We start from a table of 12 crystals that contain germanium. The columns give the minimum direct gaps, which were obtained from HSE06@PBE calculations run in GPAW. The atomic positions and cell shapes were taken from a relaxation with rev-vdW-DF2. The mean atomic mass needs no calculation of the electronic structure. The formula is enough to give it.

| crystal | structure | minimum direct gap (eV) | mean atomic mass (u) |
|---|---|---|---|
| GeS | Cmcm | 1.43 | 52 |
| CdGeSe2 | R3m | 0.84 | 86 |
| GeSnTeSe | R3m | 0.49 | 99 |
| Ge3Sn5O8 | Cm | 2.46 | 59 |
| Ge2PBr | Pmn2_1 | 1.70 | 64 |
| Ge8TeSe5S2 | Pm | 1.08 | 73 |
| Ge8Te3Se4S | Pm | 0.88 | 82 |
| Ge4TeSe3 | Pm | 1.00 | 82 |
| Ge4TeSeS2 | Cm | 1.28 | 70 |
| Ge2Pb2TeSe3 | Pm | 0.92 | 116 |
| Ge4S3O | Pm | 1.90 | 50 |
| GePbS3 | P2_1/c | 2.68 | 75 |

- As a rule, a larger minimum direct gap tends to come with a lower mean atomic mass in this table, though not in every case.
- Compare GePbS3 and GeS. GePbS3 has the larger minimum direct gap, 2.68 eV against 1.43 eV. But its mean atomic mass, 75 u, is higher than the 52 u of GeS.
- The largest minimum direct gap in the table belongs to GePbS3 (2.68 eV). The smallest belongs to GeSnTeSe (0.49 eV).
- The mean minimum direct gap is 0.93 eV for the 7 crystals that contain selenium and 2.03 eV for those that do not.